We ran r2SCAN+rVV10 calculations in VASP on 7 crystals that contain selenium and collected their band gaps in the table below. The crystal structures were relaxed beforehand with PBE+D3(BJ), not with the method used for these values. No calculation is needed for the mean atomic mass: it follows from the chemical formula.

```
crystal              band gap (eV)  mean atomic mass (u)
PtSn2Te3SeS2 (P3m1)          0.000                 106.5
TaMoSe4 (P-3m1)              0.000                  98.8
Mo4Te7Se (Pm)                0.000                 113.0
Ga3InTe2Se2 (P3m1)           0.642                  92.1
Mo2SeS3 (Pmc2_1)             0.810                  61.2
HfSnSe2S2 (P3m1)             0.937                  86.5
Hf2SeS3 (Cm)                 0.975                  88.7
```

Where the band gap is larger, the mean atomic mass is usually lower. Take Hf2SeS3 (band gap 0.975 eV, mean atomic mass 88.7 u) and Mo2SeS3 (band gap 0.810 eV, mean atomic mass 61.2 u). The first has the larger band gap, but its mean atomic mass is higher, which goes against the trend.